A comparison of lattice parameter c, volume per atom and formation energy across crystals of space group P4_2/nmc that contain boron

Here we consider 10 crystals of space group P4_2/nmc that contain boron and report their lattice parameter c, volume per atom and formation energy, which were calculated at the PBE level with VASP. PBE usually gives volumes slightly larger than measured, and therefore densities slightly too low.

| crystal | c (Å) | volume per atom (Å³) | formation energy (eV/atom) |
|---|---|---|---|
| YNi4B4 | 7.029 | 9.94 | -0.442 |
| DyNi4B4 | 7.025 | 9.92 | -0.444 |
| ErFe4B4 | 6.933 | 9.67 | -0.456 |
| TbCo4B4 | 6.985 | 9.73 | -0.499 |
| YCo4B4 | 6.974 | 9.70 | -0.507 |
| DyCo4B4 | 6.972 | 9.69 | -0.508 |
| HoCo4B4 | 6.960 | 9.65 | -0.514 |
| ErCo4B4 | 6.947 | 9.61 | -0.520 |
| TmCo4B4 | 6.935 | 9.58 | -0.524 |
| LuCo4B4 | 6.913 | 9.51 | -0.528 |

At one end of the range stands YNi4B4, with a volume per atom of 9.94 Å³, and at the other LuCo4B4, with 9.51 Å³. On the whole, the volume per atom is larger where the formation energy is higher, although the trend is not strict. Among the departures from this tendency is ErFe4B4. Its formation energy of -0.456 eV/atom exceeds the -0.507 eV/atom of YCo4B4, whereas its volume per atom (9.67 Å³) is smaller than the 9.70 Å³ found for YCo4B4. If we separate the 7 crystals that contain cobalt from the rest, their mean volume per atom is 9.64 Å³, against 9.84 Å³ for the others.